## Sheets that contain oxygen compared by minimum direct gap and electron affinity

This section collects minimum direct gap and electron affinity for 7 sheets that contain oxygen. The values are results of PBE0@PBE calculations carried out with GPAW. Before these calculations, all structures were relaxed with r2SCAN+D3(BJ).

\begin{tabular}{lrrr}
\hline
crystal & form & minimum direct gap (eV) & electron affinity (eV) \\
\hline
PbO & 3 layers & 4.2 & 2.0 \\
MgH2O2 & 2 layers & 5.7 & 0.5 \\
AgNO2 & single layer & 4.0 & 4.4 \\
CaH2O2 & 2 layers & 6.1 & 0.6 \\
AlHO2 & 3 layers & 6.7 & 0.6 \\
BiClO & single layer & 5.4 & 4.0 \\
Ge2CO2 & single layer & 3.9 & 4.9 \\
\hline
\end{tabular}

Among these crystals, AlHO2 has the largest minimum direct gap (6.7 eV), while Ge2CO2 has the smallest (3.9 eV). There is a general tendency for the minimum direct gap to be smaller in crystals whose electron affinity is larger. Not every pair follows the rule. For AlHO2 the electron affinity is 0.6 eV and for MgH2O2 it is 0.5 eV, yet the minimum direct gap of AlHO2 (6.7 eV) is larger than that of MgH2O2 (5.7 eV).